Table of minimum direct gap, lattice parameter b and mean nearest-neighbour distance for crystals of space group P2/m that contain sulfur

The table lists the minimum direct gap, lattice parameter b and mean nearest-neighbour distance of 9 crystals of space group P2/m that contain sulfur, calculated with optB88-vdW in SIESTA.

<table>
<tr><th>crystal</th><th>minimum direct gap (eV)</th><th>b (Å)</th><th>mean nearest-neighbour distance (Å)</th></tr>
<tr><td>ZnGaS2Cl</td><td>0.95</td><td>3.55</td><td>2.425</td></tr>
<tr><td>GaCdS2Cl</td><td>0.75</td><td>3.57</td><td>2.518</td></tr>
<tr><td>HfPtS4</td><td>0.85</td><td>3.63</td><td>2.475</td></tr>
<tr><td>ZrHfS4</td><td>0.96</td><td>3.66</td><td>2.560</td></tr>
<tr><td>PtSnS4</td><td>0.92</td><td>3.68</td><td>2.467</td></tr>
<tr><td>HfSeS</td><td>0.81</td><td>3.70</td><td>2.597</td></tr>
<tr><td>ZrSeS</td><td>0.64</td><td>3.73</td><td>2.621</td></tr>
<tr><td>SnSeS</td><td>0.53</td><td>3.85</td><td>2.698</td></tr>
<tr><td>Pb4TeSeS2</td><td>0.45</td><td>4.40</td><td>3.060</td></tr>
</table>

Of the crystals listed, Pb4TeSeS2 has the largest lattice parameter b, at 4.40 Å, and ZnGaS2Cl the smallest lattice parameter b, at 3.55 Å. On the whole, the lattice parameter b rises with the mean nearest-neighbour distance, though not in every case.

An exception is GaCdS2Cl: its mean nearest-neighbour distance is larger than that of PtSnS4 (2.518 Å against 2.467 Å), yet its lattice parameter b is smaller (3.57 Å against 3.68 Å). A mean lattice parameter b of 3.92 Å holds for the 4 crystals that contain selenium, and one of 3.62 Å for the others.